For 6 crystals of space group P-43m that contain nitrogen, the density, mean nearest-neighbour distance and band gap were calculated with revTPSS using VASP, and the table gives the results.

| crystal | density (g/cm³) | mean nearest-neighbour distance (Å) | band gap (eV) |
|---|---|---|---|
| GaAl3N4 | 3.985 | 1.90 | 3.3 |
| AlIn3N4 | 6.194 | 2.01 | 0.3 |
| In4PN3 | 6.103 | 2.25 | 0.0 |
| Al3InN4 | 4.474 | 1.94 | 2.3 |
| GaIn3N4 | 6.643 | 2.05 | 0.0 |
| Sc3GaN4 | 3.893 | 2.05 | 1.9 |

At 2.25 Å, the mean nearest-neighbour distance of In4PN3 is the largest in the set, and at 1.90 Å, that of GaAl3N4 is the smallest. Crystals with a larger band gap mostly have a smaller mean nearest-neighbour distance. Sc3GaN4 and AlIn3N4 run against this tendency: Sc3GaN4 has the larger band gap (1.9 eV against 0.3 eV), yet its mean nearest-neighbour distance is larger, 2.05 Å against 2.01 Å.